## Crystals that contain oxygen compared by band gaps

For 21 crystals that contain oxygen, band gaps were calculated with TPSS in VASP and are tabulated below. The underlying crystal structures were obtained by relaxation with PBE. Unlike the other columns, the mean atomic mass is fixed by the formula alone.

\begin{tabular}{lrr}
\hline
crystal & mean atomic mass (u) & band gap (eV) \\
\hline
Sr2TiCrO6 (P4/mmm) & 37 & 0.000 \\
LaIrPb2O6 (R-3) & 84 & 0.000 \\
CuO (P4\_2/mmc) & 40 & 0.000 \\
ZrTi2O (Cmmm) & 51 & 0.000 \\
LaFeAsO (P4/nmm) & 71 & 0.000 \\
CrCd2O4 (I4/mmm) & 49 & 0.000 \\
W2SeO9 (P4/mmm) & 49 & 0.000 \\
Sr2TiNbO6 (P4/mmm) & 41 & 0.000 \\
W3MoO12 (P4) & 52 & 0.416 \\
Al2CO (P-6m2) & 20 & 1.740 \\
SrSnO3 (Imma) & 51 & 1.792 \\
AlCuO2 (P6\_3/mmc) & 31 & 1.829 \\
SrCaTi2O6 (Amm2) & 32 & 2.063 \\
ZrTiPb2O6 (Pmm2) & 65 & 2.415 \\
Al3InO6 (Cm) & 29 & 2.600 \\
ZrHf2SnO8 (Amm2) & 58 & 3.062 \\
Sr2HfSnO6 (P4/m) & 57 & 3.400 \\
SrZr2PbO6 (Pmm2) & 57 & 3.408 \\
ZrHf2SiO8 (Amm2) & 50 & 3.707 \\
ZrHfO4 (Cmmm) & 56 & 3.795 \\
YNbO4 (Imm2) & 41 & 3.920 \\
\hline
\end{tabular}

Crystals that contain hafnium (4 in total) average 3.491 eV in band gap, the others 1.187 eV. No clear trend links the band gap to the mean atomic mass for these crystals.